I calculated the net spin moments per atom of 11 crystals that contain vanadium with r2SCAN in VASP, and the results are in the table below. The relaxation of the structures was done separately, with PBE+D3(BJ), before these calculations. The mean atomic mass column does not come from the calculations but from the chemical formula.

| crystal | structure | mean atomic mass (u) | net moment per atom (μB) |
|---|---|---|---|
| V2SeS3 | P3m1 | 46 | 0.31 |
| VPtTe4 | P2/m | 126 | 0.30 |
| VBiTe4 | P-6m2 | 128 | 0.18 |
| VSnS4 | P2/m | 50 | 0.16 |
| VWSe3S | P3m1 | 84 | 0.16 |
| VSnSe2S2 | Pm | 65 | 0.16 |
| VWS4 | P-6m2 | 61 | 0.15 |
| NbVMo2S8 | P-6m2 | 49 | 0.15 |
| VW3S8 | P-6m2 | 72 | 0.08 |
| VW3Se2S6 | P3m1 | 79 | 0.08 |
| VSbTe2Se2 | P2/m | 98 | 0.00 |

Knowing the net spin moment per atom of one of these crystals doesn't tell you much about its mean atomic mass. The smallest net spin moment per atom belongs to VSbTe2Se2, at 0.00 μB. The largest belongs to V2SeS3, at 0.31 μB.